I computed Young's modulus, mean nearest-neighbour distance and bulk modulus for 16 crystals of 5 elements with MACE-MPA-0, using MACE 0.3.16. The results are in the table. I took the mean atomic mass from the formula, not from the calculations.

| crystal | structure | Young's modulus (GPa) | mean nearest-neighbour distance (Å) | bulk modulus (GPa) | mean atomic mass (u) |
|---|---|---|---|---|---|
| Al6Ni2PtRh2Ir | I4mm | 195 | 2.5458 | 196 | 72.7 |
| AlGa3InSbAs4 | Cm | 69 | 2.5217 | 56 | 77.2 |
| Ba2LaVCu2O8 | P4/mmm | 141 | 2.1129 | 104 | 51.4 |
| Ba4HfNb2SnO12 | P4/mmm | 197 | 2.2590 | 140 | 61.2 |
| Zn4Hg4Te3SeS4 | P3m1 | 45 | 2.4824 | 46 | 103.4 |
| WMoSbAsP2 | Cm | 184 | 2.4579 | 145 | 89.7 |
| ZrSiGeSnO8 | Imm2 | 232 | 1.8804 | 187 | 36.6 |
| ZrHfTiGeO8 | Pmmm | 253 | 1.9810 | 201 | 43.2 |
| Ga6In2SbAsP6 | P1 | 90 | 2.4268 | 70 | 64.4 |
| ZrHfSiSnO8 | Pmmm | 242 | 1.9794 | 208 | 45.4 |
| HfSiGeSnO8 | Imm2 | 246 | 1.8761 | 195 | 43.8 |
| KSrZrNbO6 | P4_2/mmc | 223 | 2.2050 | 153 | 40.7 |
| GaInAg2TeSe3 | P1 | 36 | 2.5690 | 41 | 95.6 |
| Rb2NaTi2AgO6 | C2 | 54 | 2.1110 | 59 | 41.1 |
| TaNb2VC2N2 | Pm | 296 | 2.1961 | 318 | 58.7 |
| Sr2MgNb2PbO9 | P-3m1 | 176 | 2.1653 | 131 | 49.1 |

Of all entries, TaNb2VC2N2 has the highest bulk modulus (318 GPa) and GaInAg2TeSe3 the lowest (41 GPa). A higher bulk modulus tends to go with a higher Young's modulus, though not in every case. Compare Al6Ni2PtRh2Ir and ZrSiGeSnO8. The bulk modulus of Al6Ni2PtRh2Ir is higher (196 GPa against 187 GPa), but its Young's modulus, 195 GPa, is lower than that of ZrSiGeSnO8, 232 GPa. Mean bulk modulus: 56 GPa for the 3 crystals that contain indium, 160 GPa for the rest.